# Density, formation energy and mean nearest-neighbour distance of crystals of space group P4/mmm

The table lists density, formation energy and mean nearest-neighbour distance for 13 crystals of space group P4/mmm, calculated with PBEsol in VASP. The mean atomic mass is not a calculated result. It follows directly from the chemical formula.

| crystal | density (g/cm³) | formation energy (eV/atom) | mean nearest-neighbour distance (Å) | mean atomic mass (u) |
|---|---|---|---|---|
| MgNbC2 | 5.276 | 0.23 | 2.21 | 35.3 |
| Mn2InAu | 10.803 | 0.10 | 2.73 | 105.4 |
| Cd7Sn | 8.638 | 0.03 | 3.09 | 113.2 |
| AgBiTe2 | 8.290 | -0.03 | 3.06 | 143.0 |
| Al2CuAg | 6.367 | -0.06 | 2.72 | 56.3 |
| AlInP2 | 4.616 | -0.12 | 2.63 | 50.9 |
| Ga2FePt | 12.463 | -0.36 | 2.53 | 97.6 |
| Ce2TeS | 6.901 | -1.53 | 2.98 | 110.0 |
| CrWO6 | 5.383 | -1.70 | 1.83 | 41.5 |
| CrW2O9 | 5.928 | -1.86 | 1.86 | 47.0 |
| BaSc2SnO6 | 5.442 | -2.43 | 2.18 | 44.2 |
| Mg5CdO6 | 4.490 | -2.46 | 2.09 | 27.5 |
| Sr2CaTa3O9 | 7.739 | -2.95 | 2.17 | 60.1 |

On the whole, formation energy follows mean nearest-neighbour distance. Entries with a larger mean nearest-neighbour distance mostly show a higher formation energy. Ce2TeS and MgNbC2 deviate from this tendency. Ce2TeS has the larger mean nearest-neighbour distance of the two (2.98 Å against 2.21 Å), yet its formation energy is lower than that of MgNbC2 (-1.53 eV/atom against 0.23 eV/atom). Sr2CaTa3O9 and CrWO6 also run counter to the tendency. Of the two, Sr2CaTa3O9 has the larger mean nearest-neighbour distance (2.17 Å versus 1.83 Å), while its formation energy is lower (-2.95 eV/atom versus -1.70 eV/atom). The mean nearest-neighbour distance is almost equal for MgNbC2 (2.21 Å) and Sr2CaTa3O9 (2.17 Å). The formation energy, however, differs clearly: 0.23 eV/atom against -2.95 eV/atom. The highest formation energy in the table belongs to MgNbC2 (0.23 eV/atom), the lowest to Sr2CaTa3O9 (-2.95 eV/atom). The 5 crystals that contain oxygen have a mean formation energy of -2.28 eV/atom. The others have a mean of -0.22 eV/atom.